Below are 10 films that contain selenium with their electron affinity and band gap, as calculated using GPAW 26.7.0 with HSE06@PBE. Before these calculations, all structures were relaxed using r2SCAN.

```
crystal          crystal structure    film  electron affinity (eV)  band gap (eV)
Pb2TeSe(001)                  C2/m  21.8 Å                   3.473          0.875
MgPb2Te2Se(110)               I4mm  12.6 Å                   3.692          0.994
Tl3AsSe3(11-20)                R3m  14.7 Å                   3.437          1.550
Pb4TeSeS2(100)                C2/m  14.0 Å                   3.987          1.713
ZrSeO(100)                  P4/nmm   9.1 Å                   3.651          2.017
Zn3TeSeS(100)                 Imm2   4.0 Å                   2.984          2.822
ZnCd2Se2S(100)               I-4m2   4.2 Å                   3.457          2.864
Zn2CdSeS2(100)               I-4m2   4.0 Å                   3.277          3.244
MgCdSe2(11-20)                 R3m   4.3 Å                   3.382          3.321
MgSe(110)              zinc blende  12.6 Å                   3.183          3.675
```

By and large, band gap decreases as electron affinity increases across these crystals. Compare Pb4TeSeS2(100) with Pb2TeSe(001). The electron affinity of Pb4TeSeS2(100) is larger (3.987 eV against 3.473 eV), yet its band gap (1.713 eV) is larger than that of Pb2TeSe(001) (0.875 eV).